In CP2K 2026.2, we ran PBE calculations on 18 crystals of four elements. The table holds the resulting net spin moment per atom, degree of spin polarisation near the Fermi level and density of states near the Fermi level. For the structure relaxation, PBEsol was used, which is not the method behind the values shown here. You do not need a calculation for the mean atomic mass: it is determined by the formula alone.

| crystal | mean atomic mass (u) | net moment per atom (μB) | degree of spin polarisation (%) | DOS within 0.2 eV of the Fermi level (states/eV per atom) |
|---|---|---|---|---|
| CaFePb2O4 (Pmmm) | 72 | 0.41 | 50 | 0.2 |
| MnFeNi5Pt (Pmm2) | 75 | 1.24 | 33 | 0.7 |
| ZrRuPb2O6 (I4mm) | 70 | 0.20 | 95 | 0.3 |
| MnFeCoGe (F-43m) | 61 | 1.00 | 87 | 0.6 |
| LaCrAsO (P4/nmm) | 70 | 0.60 | 34 | 0.3 |
| TiAl5AgMo (P4/mmm) | 48 | 0.08 | 5 | 0.5 |
| TaFePb2O6 (P4/mmm) | 75 | 0.42 | 47 | 0.2 |
| Sr2CuSbO6 (Fm-3m) | 46 | 0.20 | 68 | 0.2 |
| HfRuPb2O6 (I4/m) | 79 | 0.20 | 96 | 0.3 |
| Mn2Cu2SbAs (P4mm) | 72 | 0.03 | 3 | 0.3 |
| KMnCuN2 (P-4m2) | 37 | 0.60 | 84 | 0.4 |
| La2GaRuO6 (I4/m) | 54 | 0.10 | 97 | 0.5 |
| LaFe2PbO6 (R32) | 55 | 0.67 | 46 | 0.3 |
| ZrIrMo2Si4 (Pm) | 73 | 0.06 | 2 | 0.7 |
| NbMn2RuO6 (R3) | 40 | 0.90 | 100 | 0.4 |
| MnFeNiPt (P4mm) | 91 | 1.88 | 44 | 0.6 |
| Sr2NbRuO6 (I4/m) | 47 | 0.10 | 82 | 0.3 |
| La2ScRuO6 (I4/m) | 52 | 0.10 | 97 | 0.4 |

If you sort the crystals by density of states near the Fermi level, the net spin moment per atom column shows no clear pattern. The net spin moment per atom ranges from 0.03 μB for Mn2Cu2SbAs to 1.88 μB for MnFeNiPt. If you split the table into the 6 crystals that contain manganese and the rest, the mean net spin moment per atom is 0.94 μB for the first group and 0.26 μB for the second.